### Calculated values of mean nearest-neighbour distance and Fermi velocity: crystals of space group R3m that contain nitrogen

The table lists the mean nearest-neighbour distance and Fermi velocity of 16 crystals of space group R3m that contain nitrogen, calculated with LDA in SIESTA.

| crystal | mean nearest-neighbour distance (Å) | mean Fermi velocity (×10⁵ m/s) |
|---|---|---|
| GaSbAsN | 2.3014 | 6.083 |
| ZrHfCN | 2.2695 | 8.683 |
| ZrNbCN | 2.2263 | 6.768 |
| HfNbCN | 2.2200 | 6.983 |
| HfTaCN | 2.2061 | 8.064 |
| HfTiCN | 2.1710 | 6.770 |
| TiNbCN | 2.1374 | 6.514 |
| TiTaCN | 2.1367 | 7.049 |
| HfVCN | 2.1254 | 4.198 |
| TiWCN | 2.1062 | 6.281 |
| TiWN | 2.0695 | 4.079 |
| TiVCN | 2.0604 | 4.550 |
| HfTiN2 | 1.9976 | 4.835 |
| ZrTiN2 | 1.9967 | 4.404 |
| TiNbN2 | 1.9734 | 4.226 |
| TiMoN2 | 1.9338 | 2.236 |

Of the crystals listed, ZrHfCN has the highest Fermi velocity (8.683 ×10⁵ m/s) and TiMoN2 the lowest (2.236 ×10⁵ m/s). There is a broad tendency for the Fermi velocity and the mean nearest-neighbour distance to rise together, with some exceptions. TiTaCN does not follow this pattern: its Fermi velocity is higher than that of GaSbAsN (7.049 ×10⁵ m/s against 6.083 ×10⁵ m/s), yet its mean nearest-neighbour distance is smaller (2.1367 Å against 2.3014 Å).